# Computed volume per atom and density of selected crystals of space group I4/mmm

The table lists the volume per atom and density of 7 crystals of space group I4/mmm, calculated with PBE in the unnamed code. The mean atomic mass is not a result of the calculations but follows directly from the chemical formula.

```
crystal   volume per atom (Å³)  density (g/cm³)  mean atomic mass (u)
HfPb2                     25.8             12.7                   198
Ga8H                      17.5              5.9                    62
Be2TlSi2                  16.1              5.8                    56
GaGe2                     21.6              5.5                    72
LiSb2                     25.5              5.4                    83
HgS3                      26.3              4.7                    74
Sr3Nb                     37.2              4.0                    89
```

A larger volume per atom generally goes with a higher mean atomic mass in this set. HgS3 and HfPb2 run counter to this trend. The volume per atom is 26.3 Å³ for HgS3 and 25.8 Å³ for HfPb2, whereas the mean atomic mass is 74 u and 198 u, so that the mean atomic mass of HgS3 is lower despite its larger volume per atom.

The smallest volume per atom in the table is that of Be2TlSi2 (16.1 Å³), and the largest volume per atom is that of Sr3Nb (37.2 Å³). Although the volume per atom of HfPb2 (25.8 Å³) is close to that of LiSb2 (25.5 Å³), the mean atomic mass is 198 u for HfPb2 and 83 u for LiSb2.